The table lists the density of states near the Fermi level, volume per atom and density of 16 crystals of space group R-3m that contain nitrogen, calculated with PBE in VASP 6.6.1.

| crystal | DOS within 0.2 eV of the Fermi level (states/eV per atom) | volume per atom (Å³) | density (g/cm³) |
|---|---|---|---|
| TiSiN2 | 0.148 | 8.67 | 4.98 |
| V5C2N3 | 0.749 | 8.85 | 6.02 |
| V2CN | 0.566 | 8.90 | 5.96 |
| Ti4AlN5 | 0.322 | 9.40 | 5.10 |
| Ti4CN3 | 0.373 | 9.74 | 5.23 |
| Ti5C2N3 | 0.339 | 9.82 | 5.16 |
| ZrTi3N4 | 0.411 | 10.23 | 5.90 |
| Hf2Ti2VN5 | 0.471 | 10.28 | 9.27 |
| Hf3NbN4 | 0.341 | 11.45 | 12.41 |
| Hf5C2N3 | 0.229 | 12.04 | 13.22 |
| W2N | 0.570 | 12.28 | 17.21 |
| Zr5CN4 | 0.337 | 12.34 | 7.06 |
| Zr5C2N3 | 0.256 | 12.53 | 6.92 |
| Nb3N2 | 0.451 | 12.57 | 8.10 |
| TiPbN2 | 0.154 | 13.25 | 8.87 |
| Ba2N | 0.613 | 35.42 | 4.51 |

In this table there is no clear relation between the volume per atom and the density of states near the Fermi level. For Ti5C2N3 0.339 states/eV per atom, Zr5C2N3 0.256 states/eV per atom, Hf5C2N3 0.229 states/eV per atom, which differ only in one element taken from successive rows of the same group, the density of states near the Fermi level drops each time.